**Crystals that contain gallium: mean nearest-neighbour distance, density and minimum direct gap**

The mean nearest-neighbour distance, density and minimum direct gap of 18 crystals that contain gallium were calculated with VASP 6.6.1 at the HSE06 level and are collected in the table. Unlike the other columns, the mean atomic mass comes straight from the formula rather than from the calculations.

| crystal | mean nearest-neighbour distance (Å) | density (g/cm³) | minimum direct gap (eV) | mean atomic mass (u) |
|---|---|---|---|---|
| Al3GaP4 (Amm2) | 2.3670 | 2.788 | 2.31 | 34.32 |
| Al4GaAsP4 (Cm) | 2.3749 | 2.991 | 2.60 | 37.65 |
| GaBAsP (R3m) | 2.0939 | 4.589 | 2.03 | 46.61 |
| Al2GaSb3 (Imm2) | 2.6644 | 4.627 | 1.65 | 81.49 |
| GaInS2 (R3m) | 2.5515 | 4.667 | 1.81 | 62.17 |
| Ga2Se3 (Cc) | 2.3854 | 4.933 | 2.12 | 75.27 |
| Al3Ga2InN6 (P3m1) | 1.9181 | 5.045 | 2.61 | 34.94 |
| Ga2B3N5 (Cm) | 1.6340 | 5.171 | 5.11 | 24.19 |
| AlGa2N3 (P3m1) | 1.9157 | 5.225 | 3.81 | 34.74 |
| GaBN2 (P3m1) | 1.6490 | 5.278 | 4.91 | 27.14 |
| AlGaO3 (R3c) | 1.8782 | 5.317 | 5.98 | 28.94 |
| GaInAs2 (P3m1) | 2.5121 | 5.395 | 0.40 | 83.60 |
| ScGaN2 (P4/nmm) | 2.0564 | 5.657 | 1.50 | 35.67 |
| Sc2GaInN4 (P4mm) | 2.1591 | 6.096 | 1.60 | 41.31 |
| GaHgSbSe (R3m) | 2.5638 | 6.715 | 0.25 | 117.76 |
| GaAgHg2Te4 (I-42m) | 2.7144 | 6.835 | 0.55 | 136.15 |
| GaAuTe2 (I-42d) | 2.6688 | 7.236 | 0.27 | 130.47 |
| GaBiO3 (Cm) | 1.9480 | 8.232 | 4.22 | 65.34 |

On the whole, the mean atomic mass is higher where the mean nearest-neighbour distance is larger. Not every pair fits. Al3GaP4 has a mean nearest-neighbour distance of 2.3670 Å and GaBiO3 one of 1.9480 Å, yet the mean atomic mass of Al3GaP4 (34.32 u) is lower than that of GaBiO3 (65.34 u). The tendency also fails for Al4GaAsP4 and GaBAsP, where Al4GaAsP4 has the larger mean nearest-neighbour distance, at 2.3749 Å against 2.0939 Å, while its mean atomic mass of 37.65 u is lower than the 46.61 u of GaBAsP. The mean nearest-neighbour distance ranges from 1.6340 Å for Ga2B3N5 to 2.7144 Å for GaAgHg2Te4. For GaInS2 and GaHgSbSe the mean nearest-neighbour distance is almost equal (2.5515 Å, 2.5638 Å), whereas the mean atomic mass is 62.17 u for one and 117.76 u for the other.